# Computed change in volume per atom and distance to the site's neighbours for point defects in crystals that contain antimony

For 15 point defects in crystals that contain antimony, the change in volume per atom and distance to the site's neighbours were calculated with PET-MAD-S 1.6 using UPET 0.3.1, and the results are collected in the table below.

```
crystal         crystal structure                                              defect  change in volume (%)  mean distance to neighbours (Å)
Ge2BiSb3Te8                    P1                          Pb-doped, cell of 28 atoms                   1.5                            3.215
GaSb                       Cmc2_1   12.5% Sn, −1% biaxial strain in the (10-10) plane                   0.0                            2.592
La4BiSb                      I4mm                          Sn-doped, cell of 30 atoms                   0.3                            3.400
GaBSb2                        R3m                                            14.3% Sn                   1.8                            2.731
AlGa3SbAs3                     Pm                          Ge-doped, cell of 32 atoms                   0.4                            2.524
Ga4Sb3P                     P-43m                                            8.33% Sn                   0.0                            2.586
Ti3Sb                       Pm-3n                          As-doped, cell of 32 atoms                  −1.4                            2.825
Al2GaIn3Sb3As3                 Cm                                            11.1% Ge                  −0.8                            2.588
In4Sb2AsP                     R3m  6.25% Si, −0.5% biaxial strain in the (0001) plane                  −0.9                            2.476
ScGaInSb3                    I4mm                          Hg-doped, cell of 30 atoms                  −0.3                            2.953
Al2In4Sb3P3                    Cm                                              25% Ge                   0.6                            2.566
Ga3SbP2                      P3m1                                              25% Te                   1.1                            2.749
Al3In3Sb5As                  Pmm2                          Ga-doped, cell of 24 atoms                  −1.7                            2.594
Au5Sb                         R32                          Pb-doped, cell of 24 atoms                   0.7                            3.042
BaZrAg2Sb4                   P4mm                           W-doped, cell of 32 atoms                  −0.7                            3.251
```

The largest change in volume per atom in the table belongs to GaBSb2 with 14.3% Sn, at 1.8 %, while the smallest is that of Ga-doped Al3In3Sb5As, at −1.7 %. The distance to the site's neighbours does not appear to follow the change in volume per atom in any consistent way across this set of crystals. Separating the 4 crystals that contain arsenic from the remainder gives mean values of the change in volume per atom of −0.8 % and 0.3 %, respectively.